Below are 7 crystals that contain sodium with their band gaps, calculated with r2SCAN using GPAW 26.7.0. Before the calculations, each structure was relaxed with PBE. Mean atomic masses were taken from the formulas rather than calculated.

```
crystal     structure  mean atomic mass (u)  band gap (eV)
NaInCuS3         Imm2                 49.59          0.000
NaS             P-62m                 27.52          1.194
BaNaLi4Si2       Pmm2                 30.53          0.000
Na2S         P6_3/mmc                 26.01          2.375
NaAlH4         I4_1/a                  9.00          5.218
Na6BiSb         P-6m2                 58.59          0.523
Na6BiP          P-6m2                 47.24          0.293
```

On the whole, the band gap drops as the mean atomic mass rises, though not in every case. The tendency does not hold for Na6BiSb and BaNaLi4Si2. With 58.59 u, Na6BiSb has a higher mean atomic mass than BaNaLi4Si2 (30.53 u), while its band gap, 0.523 eV, is larger than that of BaNaLi4Si2 (0.000 eV).